Results for single layers: electron affinity, ionisation energy and minimum direct gap

For 9 single layers, I calculated the electron affinity, ionisation energy and minimum direct gap with PBEsol+D3 as implemented in SIESTA. The results are collected in the following table. The crystal structures had been relaxed with PBE+D3(BJ) before these calculations.

| crystal | electron affinity (eV) | ionisation energy (eV) | minimum direct gap (eV) |
|---|---|---|---|
| GaS | 3.699 | 6.2 | 2.75 |
| AlB3P2N2 | 3.790 | 5.5 | 2.33 |
| GaTe | 3.701 | 5.3 | 1.91 |
| Sn3Se2S4 | 5.219 | 6.4 | 1.51 |
| Bi2Sb2Te3Se3 | 4.582 | 5.3 | 1.02 |
| BiSbS3 | 5.204 | 5.9 | 0.97 |
| BiSb3Te6 | 4.217 | 5.0 | 0.96 |
| As2Se3 | 4.301 | 5.1 | 0.95 |
| As2Te3 | 4.095 | 4.8 | 0.87 |

There is a general tendency for the ionisation energy to be higher when the minimum direct gap is larger. The tendency does not hold for GaTe and BiSbS3. The minimum direct gap of GaTe is larger (1.91 eV, against 0.97 eV for BiSbS3). Its ionisation energy is lower (5.3 eV, against 5.9 eV). Of the crystals in the table, 3 contain antimony. Their mean minimum direct gap is 0.98 eV, while that of the others is 1.72 eV.